All entries in the table come from PBEsol calculations in VASP and give the net spin moment per atom, degree of spin polarisation near the Fermi level and density of states near the Fermi level of 8 crystals of space group P4mm. Before the property calculations, each structure was relaxed with PBE. Calculations of this kind do not show whether all of these crystals can be made. Some of them exist only on paper.

```
crystal     net moment per atom (μB)  degree of spin polarisation (%)  DOS within 0.2 eV of the Fermi level (states/eV per atom)
FeCo3Ni3Pd                     1.256                            70.69                                                       1.18
Ga2Fe3Co3C                     0.807                            61.64                                                       0.72
HfFeCo3Ni3                     0.973                            61.37                                                       0.84
CeTi2Sn2Sb                     0.164                            49.27                                                       2.26
CeTi2Ga2Sb                     0.147                            47.28                                                       1.86
ScTaFeCo                       0.248                            45.51                                                       0.67
CeTi2Ge2Sb                     0.151                            41.74                                                       1.94
CeTi2Si2Sb                     0.126                            35.76                                                       1.81
```

The largest net spin moment per atom in the table belongs to FeCo3Ni3Pd (1.256 μB), the smallest net spin moment per atom to CeTi2Si2Sb (0.126 μB). Across the table, a higher degree of spin polarisation near the Fermi level and a larger net spin moment per atom generally occur together.

The trend does not hold for Ga2Fe3Co3C and HfFeCo3Ni3, among others: Ga2Fe3Co3C has the higher degree of spin polarisation near the Fermi level of the two (61.64 % against 61.37 %) but a smaller net spin moment per atom (0.807 μB against 0.973 μB). Along CeTi2Si2Sb 0.126 μB, CeTi2Ge2Sb 0.151 μB, CeTi2Sn2Sb 0.164 μB, where one element moves down its group, each step brings a rise in net spin moment per atom.